The table below gives the mean nearest-neighbour distance, band gap and surface energy of 8 films with (11-20) faces, all calculated with r2SCAN in the unnamed code.

```
crystal            crystal structure    film  mean nearest-neighbour distance (Å)  band gap (eV)  surface energy (J/m²)
TiSe(11-20)                NiAs type   6.7 Å                                 2.48           0.00                   0.91
Cs2O(11-20)                     R-3m   8.2 Å                                 2.66           1.05                   0.21
ScTlS2(11-20)               P6_3/mmc   3.7 Å                                 2.62           2.95                   0.43
SiC2(11-20)                     P3m1   5.9 Å                                 1.61           0.56                   1.58
TiTaC2(11-20)                   R-3m   9.3 Å                                 2.12           0.00                   3.80
CdHg2Te2Se(11-20)               P3m1   4.6 Å                                 2.68           1.79                   0.16
MoN(11-20)                   WC type  12.8 Å                                 2.14           0.00                   2.05
LaY3O6(11-20)                   P3m1   3.7 Å                                 2.14           3.32                   1.20
```

At one end of the range stands TiTaC2(11-20), with a surface energy of 3.80 J/m². At the other stands CdHg2Te2Se(11-20), with 0.16 J/m². As a rule, though not without exceptions, the crystals whose mean nearest-neighbour distance is larger have the lower surface energy. One exception is TiTaC2(11-20): its mean nearest-neighbour distance of 2.12 Å is larger than the 1.61 Å of SiC2(11-20), but its surface energy, 3.80 J/m², is higher than that of SiC2(11-20), 1.58 J/m². Although the mean nearest-neighbour distance of TiTaC2(11-20) (2.12 Å) is close to that of MoN(11-20) (2.14 Å), the surface energy is 3.80 J/m² for the one and 2.05 J/m² for the other.